The table below lists the calculated elastic constant C12, mean nearest-neighbour distance and longitudinal speed of sound of 13 crystals of space group I4/mmm, obtained with PBEsol in the unnamed code.

```json
[
  {"crystal": "Cd5Te4Se", "C12 (GPa)": 53, "mean nearest-neighbour distance (Å)": 2.899, "longitudinal speed of sound (km/s)": 3.487},
  {"crystal": "Ni8W", "C12 (GPa)": 116, "mean nearest-neighbour distance (Å)": 2.474, "longitudinal speed of sound (km/s)": 5.899},
  {"crystal": "Fe2PdPt5", "C12 (GPa)": 147, "mean nearest-neighbour distance (Å)": 2.723, "longitudinal speed of sound (km/s)": 4.600},
  {"crystal": "V7Co", "C12 (GPa)": 191, "mean nearest-neighbour distance (Å)": 2.514, "longitudinal speed of sound (km/s)": 6.629},
  {"crystal": "AlPd8", "C12 (GPa)": 119, "mean nearest-neighbour distance (Å)": 2.700, "longitudinal speed of sound (km/s)": 4.946},
  {"crystal": "SnPb4Se5", "C12 (GPa)": 57, "mean nearest-neighbour distance (Å)": 3.014, "longitudinal speed of sound (km/s)": 3.432},
  {"crystal": "ThAl8Cu4", "C12 (GPa)": 70, "mean nearest-neighbour distance (Å)": 2.633, "longitudinal speed of sound (km/s)": 5.639},
  {"crystal": "TaMo2", "C12 (GPa)": 161, "mean nearest-neighbour distance (Å)": 2.729, "longitudinal speed of sound (km/s)": 5.670},
  {"crystal": "Ag3Pt", "C12 (GPa)": 130, "mean nearest-neighbour distance (Å)": 2.825, "longitudinal speed of sound (km/s)": 3.978},
  {"crystal": "Nb2Si2C3", "C12 (GPa)": 174, "mean nearest-neighbour distance (Å)": 2.081, "longitudinal speed of sound (km/s)": 7.777},
  {"crystal": "Ta8Pt", "C12 (GPa)": 174, "mean nearest-neighbour distance (Å)": 2.814, "longitudinal speed of sound (km/s)": 4.350},
  {"crystal": "Zr2VN3", "C12 (GPa)": 202, "mean nearest-neighbour distance (Å)": 2.149, "longitudinal speed of sound (km/s)": 7.938},
  {"crystal": "NbW8", "C12 (GPa)": 198, "mean nearest-neighbour distance (Å)": 2.723, "longitudinal speed of sound (km/s)": 5.257}
]
```

Broadly, crystals with a higher longitudinal speed of sound tend to have a smaller mean nearest-neighbour distance. Not every crystal follows this pattern. Compare TaMo2 and AlPd8, whose longitudinal speed of sound values are 5.670 km/s and 4.946 km/s, respectively. Although the longitudinal speed of sound of TaMo2 is higher, its mean nearest-neighbour distance (2.729 Å) is larger than that of AlPd8 (2.700 Å).

Of all entries, Zr2VN3 shows the highest longitudinal speed of sound, 7.938 km/s, and SnPb4Se5 the lowest, 3.432 km/s. Of the crystals in the table, 3 contain platinum. Their mean longitudinal speed of sound is 4.309 km/s, against 5.667 km/s for the others.